Below are the mean nearest-neighbour distance and electron affinity of 8 sheets that contain sulfur. Each value was computed with PBE+D4 in CP2K.

<table>
<tr><th>crystal</th><th>form</th><th>mean nearest-neighbour distance (Å)</th><th>electron affinity (eV)</th></tr>
<tr><td>GaS</td><td>3 layers</td><td>2.341</td><td>4.04</td></tr>
<tr><td>Al2SeS</td><td>single layer</td><td>2.384</td><td>3.94</td></tr>
<tr><td>In2S3</td><td>single layer</td><td>2.503</td><td>4.34</td></tr>
<tr><td>GaInSeS</td><td>single layer</td><td>2.516</td><td>4.63</td></tr>
<tr><td>InS</td><td>single layer</td><td>2.541</td><td>4.72</td></tr>
<tr><td>Bi2S3</td><td>single layer</td><td>2.676</td><td>4.57</td></tr>
<tr><td>Bi2As2Te2SeS3</td><td>single layer</td><td>2.695</td><td>4.53</td></tr>
<tr><td>Bi4Te2Se3S</td><td>2 layers</td><td>2.938</td><td>4.65</td></tr>
</table>

Of the crystals listed, InS has the largest electron affinity, 4.72 eV, and Al2SeS has the smallest, 3.94 eV. With some exceptions, the crystals with larger electron affinities are also those with larger mean nearest-neighbour distances. The tendency does not hold for GaInSeS and Bi2As2Te2SeS3. The electron affinity of GaInSeS, 4.63 eV, is larger than that of Bi2As2Te2SeS3, 4.53 eV, but its mean nearest-neighbour distance, 2.516 Å, is smaller than the 2.695 Å of Bi2As2Te2SeS3.